**Minimum direct gap and effective electron mass for a set of crystals of space group P-4m2**

The table below lists the minimum direct gap and effective electron mass of 7 crystals of space group P-4m2, calculated with SCAN in VASP 6.6.1. Before these calculations, the structures had been relaxed with r2SCAN. No calculation was needed for the mean atomic mass, which is given by the formula.

```
crystal	mean atomic mass (u)	minimum direct gap (eV)	electron mass (mₑ)
ZrHf3O8	62.9	4.9	1.02
Hf3SnO8	65.2	3.3	0.46
TiGeO4	30.7	2.7	0.39
ZrGeO4	38.0	1.6	0.29
HfGeO4	52.5	1.7	0.28
MgZn2CdTe4	97.2	1.5	0.12
MgZn2HgTe4	108.3	0.9	0.09
```

At the top of the range in minimum direct gap sits ZrHf3O8 with 4.9 eV, and at the bottom MgZn2HgTe4 with 0.9 eV. As a rule, the minimum direct gap tends to be larger where the effective electron mass is larger.

An example that does not fit is ZrGeO4, whose effective electron mass (0.29 mₑ) is larger than that of HfGeO4 (0.28 mₑ), although its minimum direct gap (1.6 eV) is smaller than that of HfGeO4 (1.7 eV). For TiGeO4 2.7 eV, ZrGeO4 1.6 eV, HfGeO4 1.7 eV, where one element moves down a group, the minimum direct gap shows no steady trend. The mean minimum direct gap is 3.3 eV among the 3 crystals that contain hafnium and 1.7 eV among all others.